### Crystals of space group Pm that contain lead: band gap, lattice parameter c and lattice parameter b

For 7 crystals of space group Pm that contain lead, band gap, lattice parameter c and lattice parameter b were calculated with PBE, using SIESTA 5.4.2. The mean atomic mass is not a calculated result. It follows from the formula.

```
crystal      band gap (eV)  mean atomic mass (u)   c (Å)  b (Å)
Zn2SnPb                0.0                   114  5.6887   4.17
BaZr2PbO6              3.4                    62  5.9964   5.96
SrPbS2O6               3.7                    45  6.4908   5.38
Zn3PbTeSe2S            1.3                    90  7.7311   4.10
Si5Sn2Pb               0.0                    73  8.4240   4.22
HfTi2Pb3O9             2.2                    69  9.0328   4.01
ZrTi2Pb3O9             2.2                    64  9.0616   4.00
```

- BaZr2PbO6 has the largest lattice parameter b in the table, 5.96 Å, and ZrTi2Pb3O9 the smallest, 4.00 Å.
- A smaller lattice parameter c is mostly found in crystals whose lattice parameter b is larger.
- Compare SrPbS2O6 and Zn2SnPb: the lattice parameter b is larger for SrPbS2O6 (5.38 Å, against 4.17 Å), but the lattice parameter c is larger (6.4908 Å, against 5.6887 Å).
- Zn2SnPb and Si5Sn2Pb have nearly the same lattice parameter b, 4.17 Å and 4.22 Å, but their lattice parameter c differs clearly: 5.6887 Å against 8.4240 Å.